### Films that contain iron compared by density of states near the Fermi level, work function and maximum atomic spin moment

For 11 films that contain iron, the table gives the density of states near the Fermi level, work function and maximum atomic spin moment as calculated with PBEsol in VASP.

| crystal | crystal structure | film | DOS within 0.2 eV of the Fermi level (states/eV per atom) | work function (eV) | max. spin moment of an atom (μB) |
|---|---|---|---|---|---|
| Mn2Fe3Co5Ni5(010) | – | 9 Å, Mn at the surface | 1.209 | 4.67 | 3.31 |
| FeCo4(100) | C2/m | 3.6 Å | 1.120 | 4.74 | 2.65 |
| Mn2Fe3Rh5(110) | – | 10 Å, Mn at the surface | 1.022 | 4.69 | 3.73 |
| Fe2Co3Ni3(111) | – | 8 Å, Co at the surface | 1.012 | 5.16 | 2.75 |
| AlFe2Co(110) | – | 8 Å, Al at the surface | 0.996 | 4.53 | 2.48 |
| GaFe3(110) | – | 8 Å, Fe at the surface | 0.954 | 4.80 | 2.51 |
| MnFeCo2(001) | – | 8 Å, Mn at the surface | 0.906 | 4.82 | 3.26 |
| Fe3Co5Pd2(110) | – | 10 Å, Pd at the surface | 0.896 | 5.09 | 2.67 |
| MnFeNiPt(110) | P4mm | 5.7 Å | 0.870 | 4.80 | 3.93 |
| Fe3Te4Se2(010) | – | 9 Å, Se at the surface | 0.782 | 4.93 | 1.27 |
| FeCo(110) | – | 10 Å, Fe at the surface | 0.679 | 4.98 | 2.84 |

- MnFeNiPt(110) has the largest maximum atomic spin moment in the table (3.93 μB), and Fe3Te4Se2(010) has the smallest maximum atomic spin moment (1.27 μB).
- Knowing the density of states near the Fermi level of a crystal here says little about its maximum atomic spin moment.
- For the 4 crystals that contain manganese, we find a mean maximum atomic spin moment of 3.56 μB. The remaining crystals average 2.45 μB.